In this example we computed the maximum atomic spin moment and gap between filled and empty levels of 8 point defects in crystals that contain gallium. Every calculation used PBE0@PBE and was run in GPAW. The structures used here came from an earlier relaxation with PBEsol.

| crystal | crystal structure | defect | max. spin moment of an atom (μB) | gap between filled and empty levels (eV) |
|---|---|---|---|---|
| GaS | – | Cd-doped, sheet, cell of 36 atoms | 0.122 | 1.547 |
| GaAlN2 | Cm | Ga vacancy (site 2 of 3), cell of 35 atoms | 0.224 | 1.176 |
| GaN | zinc blende | Ga vacancy, cell of 31 atoms | 0.226 | 1.464 |
| Al2GaInN4 | P-42m | In vacancy, cell of 31 atoms | 0.230 | 1.621 |
| Al3GaO6 | Cm | P-doped, cell of 30 atoms | 0.234 | 1.933 |
| Al2GaInO6 | R3 | 16.7% N | 0.264 | 2.393 |
| AlGaO3 | R-3 | 8.33% N | 0.269 | 2.940 |
| GaInO3 | Cm | In vacancy (4-fold site), cell of 29 atoms | 0.469 | 1.648 |

The gap between filled and empty levels and the maximum atomic spin moment tended to move together. Crystals whose gap between filled and empty levels was larger mostly had a maximum atomic spin moment that was larger. The trend did not hold for every pair. Al2GaInO6 with 16.7% N had the larger gap between filled and empty levels (2.393 eV against 1.648 eV), yet its maximum atomic spin moment (0.264 μB) was smaller than that of the In vacancy in GaInO3 (0.469 μB).